This table holds calculated minimum optical phonon frequency and Debye temperature for 9 crystals of space group Pm-3n. The method was r2SCAN, and the program was the unnamed code.

```
crystal  min. optical phonon at Γ (cm⁻¹)  elastic Debye temperature (K)
AgMo3                                101                            314
Ta3Si                                -31                            314
Nb3Ir                                113                            400
Nb3Sb                                111                            388
TiMo3                                124                            381
Mo3Si                                147                            537
V3Si                                  84                            387
Cr3Si                                222                            739
AlW3                                 129                            420
```

Cr3Si has the highest minimum optical phonon frequency in the table, 222 cm⁻¹. The lowest belongs to Ta3Si, with -31 cm⁻¹. Minimum optical phonon frequency and Debye temperature tend to rise together in this table. The tendency fails for TiMo3 and Nb3Sb: minimum optical phonon frequency 124 cm⁻¹ against 111 cm⁻¹, Debye temperature 381 K against 388 K. The crystal with the higher minimum optical phonon frequency, TiMo3, has the lower Debye temperature. A negative frequency in the table stands for an imaginary mode, which means the structure is unstable as given.